The table reports electron affinity, band gap and ionisation energy for 10 films with (11-20) faces. These values were not measured but calculated, with vdW-DF-cx in SIESTA. Prior to these calculations, the structures were relaxed with PBEsol.

| crystal | crystal structure | film | electron affinity (eV) | band gap (eV) | ionisation energy (eV) |
|---|---|---|---|---|---|
| SnPbSeS(11-20) | R3m | 6.3 Å | 3.87 | 0.4 | 4.239 |
| GaInSb2(11-20) | R3m | 8.9 Å | 3.79 | 0.7 | 4.508 |
| In5SbP4(11-20) | R3m | 8.5 Å | 3.76 | 1.2 | 4.920 |
| Ga2PN(11-20) | R3m | 5.3 Å | 4.39 | 0.7 | 5.082 |
| MgS2(11-20) | R-3m | 7.9 Å | 3.97 | 1.2 | 5.143 |
| AlAuTe2(11-20) | R3m | 8.9 Å | 3.79 | 1.4 | 5.159 |
| Al2Ga3SbAs4(11-20) | R3m | 4.1 Å | 3.53 | 1.7 | 5.199 |
| Al2AsP(11-20) | R3m | 11.8 Å | 4.33 | 1.1 | 5.389 |
| LiAlS2(11-20) | R3m | 11.3 Å | 3.70 | 2.1 | 5.850 |
| AlInO3(11-20) | R3c | 5.2 Å | 4.83 | 1.7 | 6.479 |

Values of the band gap range from 0.4 eV for SnPbSeS(11-20) to 2.1 eV for LiAlS2(11-20). In most cases, the band gap is larger where the ionisation energy is higher. An exception to this tendency is provided by Al2AsP(11-20) and AlAuTe2(11-20): Al2AsP(11-20) has the higher ionisation energy of the two (5.389 eV against 5.159 eV), yet its band gap (1.1 eV) is smaller than that of AlAuTe2(11-20) (1.4 eV). Averaged over the 5 crystals that contain aluminium, the band gap is 1.6 eV. For the other crystals, the average is 0.8 eV.